**Table of energy above the bulk and mean nearest-neighbour distance for sheets that contain calcium**

The energy above the bulk and mean nearest-neighbour distance in this table belong to 6 sheets that contain calcium and result from calculations with PET-OMat-S+D3(BJ) in UPET.

| crystal | form | energy above the bulk (J/m²) | mean nearest-neighbour distance (Å) |
|---|---|---|---|
| CaBiS2F | 2 layers | 0.7 | 2.5112 |
| CaMgCl4 | 2 layers | 0.2 | 2.5558 |
| CaPb3I8 | single layer | 0.2 | 3.1818 |
| CaCdCl4 | 2 layers | 0.2 | 2.6777 |
| CaCdBr4 | 3 layers | 0.2 | 2.8285 |
| CaMg2Cl6 | 2 layers | 0.2 | 2.5288 |

As the mean nearest-neighbour distance rises, the energy above the bulk tends to fall. CaPb3I8 has the largest mean nearest-neighbour distance in the table, 3.1818 Å, and CaBiS2F has the smallest, 2.5112 Å. CaBiS2F and CaMg2Cl6 have nearly the same mean nearest-neighbour distance (2.5112 Å and 2.5288 Å) but clearly different energies above the bulk: 0.7 J/m² and 0.2 J/m².